Using LDA in SIESTA, I worked out the density, volume per atom and band gap for 11 crystals of space group C2/c, and these calculated values make up the table below.

```
crystal  density (g/cm³)  volume per atom (Å³)  band gap (eV)
Mg3ZnO4              4.6                   9.2          3.519
SnF4                 6.0                  10.8          2.289
Nb2O5                5.4                  11.6          2.491
LiMgBO3              2.9                   8.7          4.904
NaMgBO3              3.1                   9.6          3.918
BiO2                 9.5                  14.0          0.698
V2O5                 4.4                   9.8          1.230
Sc2GaN3              5.3                  10.5          0.819
PdP2                 5.8                  16.1          0.238
HfTi2N3              8.8                   9.9          0.000
Ta2O5                9.1                  11.6          3.065
```

Of the crystals in the table, PdP2 has the largest volume per atom (16.1 Å³) and LiMgBO3 has the smallest volume per atom (8.7 Å³). There is a general tendency for the volume per atom to be larger where the density is higher. HfTi2N3 goes against this. Its density is higher than that of Nb2O5 (8.8 g/cm³ against 5.4 g/cm³), yet its volume per atom is smaller (9.9 Å³ against 11.6 Å³). Density is the mean atomic mass divided by the volume per atom. With the mass in u and the volume in Å³, multiplying by 1.6605 gives the density in g/cm³. The mean volume per atom is 9.2 Å³ for the 3 crystals that contain magnesium and 11.8 Å³ for all the others. The band gaps here come from LDA, which usually underestimates them compared with measurement. LDA usually gives volumes slightly smaller than measured ones, and so densities that are slightly too high.